# The change in volume per atom, substitution energy and maximum atomic spin moment of point defects in crystals that contain selenium

For 9 point defects in crystals that contain selenium, the table gives the change in volume per atom, substitution energy and maximum atomic spin moment as calculated with rev-vdW-DF2. The calculations were run in VASP.

```
crystal     crystal structure                                                             defect  change in volume (%)  substitution energy (eV)  max. spin moment of an atom (μB)
TiPtTe2Se2              P-3m1                                         Rh-doped, cell of 24 atoms                  -0.7                     -0.17                              0.00
InSe                 P6_3/mmc                                         Sr-doped, cell of 32 atoms                   2.0                     -0.64                              0.16
PtSe2               CdI2 type                                         Fe-doped, cell of 27 atoms                  -1.5                      0.33                              0.62
VSbSe4                  P-6m2  W-doped, +2% biaxial strain in the (0001) plane, cell of 24 atoms                   0.0                      0.86                              0.67
VWSe2S2                  P3m1                                          N-doped, cell of 24 atoms                  -0.9                      1.55                              0.70
VSnSe2S2                P-3m1                                         Al-doped, cell of 24 atoms                  -5.0                     -1.54                              0.98
NbFeSe4                 P-6m2                                         Co-doped, cell of 24 atoms                   0.0                      0.21                              1.60
WMoSe4                  P-6m2                                         Fe-doped, cell of 24 atoms                  -0.4                      2.25                              1.88
CrPtSe4                 P-3m1                                         Br-doped, cell of 24 atoms                   1.5                     -0.69                              2.81
```

For these crystals, the change in volume per atom does not follow the maximum atomic spin moment in any clear way. Of the crystals in the table, Br-doped CrPtSe4 has the largest maximum atomic spin moment, at 2.81 μB, and Rh-doped TiPtTe2Se2 has the smallest, at 0.00 μB.

The defects are neutral, and their energies are for atoms exchanged with the pure elements.